Calculated density of states near the Fermi level and net spin moment per atom: crystals that contain cobalt

The table below collects the density of states near the Fermi level and net spin moment per atom for 10 crystals that contain cobalt, computed with SCAN in VASP. The mean atomic mass column isn't a calculated result, since it simply follows from the formula.

```
crystal  structure  DOS within 0.2 eV of the Fermi level (states/eV per atom)  net moment per atom (μB)  mean atomic mass (u)
Co3Pd        P-6m2                                                       0.72                      1.44                 70.80
Co3Ir        P-6m2                                                       0.88                      1.44                 92.25
CoSi     CsCl type                                                       0.32                      0.46                 43.51
CoW      CsCl type                                                       0.70                      1.10                121.39
Co2AgRh       P3m1                                                       0.68                      1.05                 82.16
CoMo     CsCl type                                                       0.81                      1.16                 77.44
CoAg       WC type                                                       0.47                      0.92                 83.40
CoNiB         Fmmm                                                       0.52                      0.49                 42.81
CoPdB         Fmmm                                                       0.34                      0.52                 58.72
CoGe     CsCl type                                                       0.25                      0.47                 65.78
```

Most of the time, the crystal with the higher density of states near the Fermi level is also the one with the larger net spin moment per atom. One exception is CoSi against CoGe: CoSi has the higher density of states near the Fermi level (0.32 states/eV per atom against 0.25 states/eV per atom), yet its net spin moment per atom is smaller, 0.46 μB against 0.47 μB.